### Calculated lattice parameter a, Poisson's ratio and elastic constant C44 for crystals of space group Fm-3m that contain bromine

The following data cover 6 crystals of space group Fm-3m that contain bromine. For each, the table gives the lattice parameter a, Poisson's ratio and elastic constant C44, calculated with r2SCAN in the unnamed plane-wave code.

\begin{tabular}{lrrr}
\hline
crystal & a (Å) & Poisson's ratio & C44 (GPa) \\
\hline
Cs2SeBr6 & 10.88 & 0.26 & 8.3 \\
Rb2SeBr6 & 10.63 & 0.27 & 9.5 \\
K2SeBr6 & 10.50 & 0.28 & 9.8 \\
Cs2InSbBr6 & 11.67 & 0.30 & 4.2 \\
Cs2InBiBr6 & 11.81 & 0.31 & 3.4 \\
Cs2ScInBr6 & 11.55 & 0.34 & 3.2 \\
\hline
\end{tabular}

Among these crystals the lattice parameter a is largest for Cs2InBiBr6 and smallest for K2SeBr6, with values of 11.81 Å and 10.50 Å. As a rule, crystals with a higher elastic constant C44 have a smaller lattice parameter a, though the tendency is not strict.

Cs2InSbBr6 and Cs2ScInBr6 show an exception. The elastic constant C44 is higher for Cs2InSbBr6 (4.2 GPa, against 3.2 GPa for Cs2ScInBr6), yet the lattice parameter a of Cs2InSbBr6 is larger: 11.67 Å against 11.55 Å. Consider K2SeBr6 10.50 Å, Rb2SeBr6 10.63 Å, Cs2SeBr6 10.88 Å. Here one element moves down its group while the rest stay the same, and the lattice parameter a increases each time. Of the crystals listed, 3 contain indium. Their mean lattice parameter a is 11.68 Å, while that of the others is 10.67 Å. Whether all of these crystals can be prepared is not something these calculations can answer. Some are known only from calculations.